# Maximum atomic spin moment and formation energy of crystals of space group P4_2/mmc from calculation

We calculate the maximum atomic spin moment and formation energy of 9 crystals of space group P4_2/mmc with PBEsol, using Quantum ESPRESSO, and collect the results in the table below. The formula alone fixes the mean atomic mass, so this column does not come from the calculations.

```
crystal    max. spin moment of an atom (μB)  formation energy (eV/atom)  mean atomic mass (u)
MnPtBi                                4.091                      0.0682                   153
MnPtSb                                3.984                     -0.1313                   124
MnPtSn                                3.946                     -0.2025                   123
MnPtAs                                3.891                     -0.0974                   108
MnPtGe                                3.728                     -0.1836                   108
MnNi2Sb                               3.563                      0.0540                    74
HfCoNiSi2                             0.202                     -0.7999                    70
MnNi2Si                               3.106                     -0.2935                    50
FeO                                   1.840                     -0.9748                    36
```

The maximum atomic spin moment is largest for MnPtBi, at 4.091 μB, and smallest for HfCoNiSi2, at 0.202 μB. You can see a tendency for the maximum atomic spin moment to be larger where the mean atomic mass is higher. HfCoNiSi2 does not fit this tendency: its mean atomic mass is higher than that of MnNi2Si (70 u against 50 u), yet its maximum atomic spin moment is smaller, 0.202 μB against 3.106 μB. Split the table into the 5 crystals that contain platinum and the rest. The mean maximum atomic spin moment is 3.928 μB in the first group and 2.178 μB in the second. Down one group, the maximum atomic spin moment rises steadily: MnPtAs 3.891 μB, MnPtSb 3.984 μB, MnPtBi 4.091 μB.